Below you find the transverse speed of sound, longitudinal speed of sound and net spin moment per atom for 7 crystals with the Heusler structure. The numbers are calculated values. We used r2SCAN in the unnamed code.

\begin{tabular}{lrrr}
\hline
crystal & transverse speed of sound (km/s) & longitudinal speed of sound (km/s) & net moment per atom (μB) \\
\hline
MnGaCo2 & 3.4 & 6.1 & 1.1 \\
FeCo2Ge & 3.4 & 6.3 & 1.5 \\
TiAl2Pt & 3.0 & 5.5 & 0.6 \\
ErYCu2 & 2.2 & 4.0 & 0.7 \\
Al2CoNi & 4.3 & 7.3 & 0.3 \\
Ti2VPt & 2.8 & 5.3 & 0.2 \\
TiCo2Sn & 3.3 & 5.9 & 0.5 \\
\hline
\end{tabular}

The largest net spin moment per atom belongs to FeCo2Ge (1.5 μB). The smallest net spin moment per atom belongs to Ti2VPt (0.2 μB). Sort the crystals by the net spin moment per atom, and the longitudinal speed of sound shows no clear pattern. The mean net spin moment per atom is 0.4 μB for the 3 crystals that contain titanium. It is 0.9 μB for all the others.